### Computed longitudinal speed of sound and volume per atom for crystals of space group R32 that contain oxygen

The following table contains calculated values of the longitudinal speed of sound and volume per atom for 11 crystals of space group R32 that contain oxygen. The calculations were performed in MACE with MACE-MPA-0. Calculations of this kind do not establish whether all of these crystals can be made, and some of them exist only on paper.

```
crystal    longitudinal speed of sound (km/s)  volume per atom (Å³)
LaIn2BO6                                  4.5                13.146
Sc3BiO6                                   6.3                13.103
Hf2ZnHgO6                                 5.4                12.703
AlIn3O6                                   6.4                11.987
ZnSnO3                                    5.9                11.843
ScCrO3                                    8.5                11.143
CrFeO3                                    6.3                10.505
ScAlO3                                    9.1                10.327
LiCuRu2O6                                 6.5                10.215
Al3InO6                                   8.4                 9.754
CrCoO3                                    7.0                 9.718
```

- A tendency is apparent: where the longitudinal speed of sound is higher, the volume per atom is usually smaller.
- This does not hold for ScCrO3 and LiCuRu2O6. The longitudinal speed of sound is 8.5 km/s for ScCrO3 and 6.5 km/s for LiCuRu2O6, whereas the volume per atom is 11.143 Å³ for ScCrO3 and 10.215 Å³ for LiCuRu2O6, so that the volume per atom of ScCrO3 is larger.
- The highest longitudinal speed of sound in the table belongs to ScAlO3 (9.1 km/s). The lowest belongs to LaIn2BO6 (4.5 km/s).
- A mean longitudinal speed of sound of 8.0 km/s is obtained for the 3 crystals that contain scandium, against 6.3 km/s for all others.